**Crystals of space group Pmmm: calculated Fermi velocity and density of states near the Fermi level**

For 8 crystals of space group Pmmm we calculated the Fermi velocity and density of states near the Fermi level with PBEsol, using Quantum ESPRESSO 7.5. The results are collected in the table below. The structures used here were first relaxed with PBE. The tabulated values were then calculated on those fixed structures. The mean atomic mass is listed for reference only. It is taken from the formula and was not calculated.

| crystal | mean Fermi velocity (×10⁵ m/s) | mean atomic mass (u) | DOS within 0.2 eV of the Fermi level (states/eV per atom) |
|---|---|---|---|
| NiPtW2 | 3.624 | 155.36 | 0.747 |
| CoNiW2 | 3.776 | 121.33 | 0.706 |
| MnPd2Ru | 2.606 | 92.21 | 1.117 |
| MnFeNiPt | 3.136 | 91.14 | 1.055 |
| MnCoPd2 | 2.954 | 81.68 | 0.854 |
| TiAlCoIr | 3.658 | 81.50 | 0.541 |
| HfVSi2 | 3.824 | 71.40 | 0.733 |
| MnFeNiPd | 3.171 | 68.97 | 1.006 |

The table shows an inverse tendency between density of states near the Fermi level and Fermi velocity. A higher density of states near the Fermi level mostly comes with a lower Fermi velocity. HfVSi2 and TiAlCoIr go against this tendency. The density of states near the Fermi level of HfVSi2 (0.733 states/eV per atom) is higher than that of TiAlCoIr (0.541 states/eV per atom), yet its Fermi velocity (3.824 ×10⁵ m/s) is higher than the Fermi velocity of TiAlCoIr (3.658 ×10⁵ m/s).

Of the crystals listed, HfVSi2 has the highest Fermi velocity (3.824 ×10⁵ m/s) and MnPd2Ru has the lowest Fermi velocity (2.606 ×10⁵ m/s). Group the rows into the 4 crystals that contain manganese and the rest. The first group has a mean Fermi velocity of 2.967 ×10⁵ m/s, the second a mean of 3.720 ×10⁵ m/s.